This table collects calculated mean nearest-neighbour distance and surface energy for 7 films with (11-20) faces. The method throughout is PET-MAD-S 1.6, and the program is UPET.

```json
[
  {"crystal": "ZrTiN2(11-20)", "crystal structure": "R-3m", "film": "4.7 Å", "mean nearest-neighbour distance (Å)": 2.12, "surface energy (J/m²)": 3.01},
  {"crystal": "Mg2ZnS3(11-20)", "crystal structure": "P-3m1", "film": "9.1 Å", "mean nearest-neighbour distance (Å)": 2.41, "surface energy (J/m²)": 0.94},
  {"crystal": "HgCdTe2(11-20)", "crystal structure": "R3m", "film": "7.1 Å", "mean nearest-neighbour distance (Å)": 2.79, "surface energy (J/m²)": 0.26},
  {"crystal": "TaSiC2(11-20)", "crystal structure": "R3m", "film": "6.4 Å", "mean nearest-neighbour distance (Å)": 1.88, "surface energy (J/m²)": 2.26},
  {"crystal": "TiW2CN2(11-20)", "crystal structure": "P-6m2", "film": "4.3 Å", "mean nearest-neighbour distance (Å)": 2.06, "surface energy (J/m²)": 3.46},
  {"crystal": "TaCu(11-20)", "crystal structure": "WC type", "film": "5.6 Å", "mean nearest-neighbour distance (Å)": 2.56, "surface energy (J/m²)": 1.99},
  {"crystal": "Sn2PbSe3(11-20)", "crystal structure": "P-3m1", "film": "8.5 Å", "mean nearest-neighbour distance (Å)": 2.78, "surface energy (J/m²)": 0.21}
]
```

Broadly, the mean nearest-neighbour distance moves against the surface energy: a higher surface energy mostly goes with a smaller mean nearest-neighbour distance. Compare ZrTiN2(11-20) with TaSiC2(11-20): the surface energy of ZrTiN2(11-20) is higher (3.01 J/m² against 2.26 J/m²), while its mean nearest-neighbour distance is larger (2.12 Å against 1.88 Å). This runs against the tendency. The mean nearest-neighbour distance ranges from 1.88 Å for TaSiC2(11-20) to 2.79 Å for HgCdTe2(11-20).